Crystals of space group R3m and their band gaps

The table below lists the band gaps of 10 crystals of space group R3m, calculated with RPBE in ABINIT 10.8.3. All calculations use structures relaxed beforehand with PBEsol. Unlike the other columns, the mean atomic mass follows from the formula alone and was not calculated.

| crystal | mean atomic mass (u) | band gap (eV) |
|---|---|---|
| Si4Ge | 36.99 | 0.59 |
| Zn2TeSe | 84.33 | 0.75 |
| InAlN2 | 42.45 | 0.97 |
| Ga4AsP3 | 55.84 | 1.40 |
| InGaZnO4 | 44.85 | 1.53 |
| SiC | 20.05 | 1.87 |
| KNbO3 | 36.00 | 2.23 |
| GaAlN2 | 31.18 | 2.83 |
| ScAlN2 | 24.99 | 3.12 |
| AlBN2 | 16.45 | 3.24 |

Of all entries, AlBN2 has the largest band gap (3.24 eV) and Si4Ge the smallest (0.59 eV). Crystals with a higher mean atomic mass mostly have a smaller band gap. For Ga4AsP3 and Si4Ge, the tendency is reversed. Although Ga4AsP3 has the higher mean atomic mass (55.84 u against 36.99 u), its band gap of 1.40 eV is larger than that of Si4Ge, 0.59 eV. The 4 crystals that contain aluminium have a mean band gap of 2.54 eV, while the others average 1.40 eV.